## Table of distance to the site's neighbours and change in volume per atom for point defects in crystals that contain cobalt

This memo covers 13 point defects in crystals that contain cobalt. For each one the table gives the distance to the site's neighbours and change in volume per atom, calculated with MACE-MPA-0 in MACE.

| crystal | crystal structure | defect | mean distance to neighbours (Å) | change in volume (%) |
|---|---|---|---|---|
| TaCo2Ru | P4/mmm | Pd-doped, cell of 32 atoms | 2.67 | 0.2 |
| InFeCo2 | Heusler | Cu-doped, cell of 32 atoms | 2.62 | 0.5 |
| Co3PtSi3Ge | R3 | 16.7% Ga | 2.71 | 5.4 |
| LiCo2 | P6_3/mmc | Pd-doped, cell of 36 atoms | 2.51 | 1.9 |
| Al10CoMo | R-3 | 10% Zn | 2.73 | -0.9 |
| CoP3 | Im-3 | Cu-doped, cell of 32 atoms | 2.35 | 1.3 |
| FeCoPd2 | Pmmm | Mn-doped, cell of 32 atoms | 2.72 | 0.4 |
| GaCo | CsCl type | Ir-doped, cell of 32 atoms | 2.57 | 1.5 |
| MnCo2Ge | Heusler | Fe-doped, cell of 32 atoms | 2.47 | 0.0 |
| FeCoB2 | P2_1/m | 25% Mn | 2.13 | 0.3 |
| FeCo | CsCl type | Mn-doped, cell of 32 atoms | 2.50 | 0.1 |
| Fe5Co2 | Fmmm | 12.5% Zn | 2.50 | 0.6 |
| TaNbCo8Mo2 | P3m1 | Cr-doped, cell of 36 atoms | 2.78 | -0.4 |

Of all entries, Cr-doped TaNbCo8Mo2 shows the largest distance to the site's neighbours (2.78 Å), while FeCoB2 with 25% Mn shows the smallest distance to the site's neighbours (2.13 Å). Knowing the distance to the site's neighbours of a crystal in this set tells me little about its change in volume per atom. Co3PtSi3Ge with 16.7% Ga and Al10CoMo with 10% Zn differ little in distance to the site's neighbours (2.71 Å versus 2.73 Å) and clearly in change in volume per atom (5.4 % versus -0.9 %).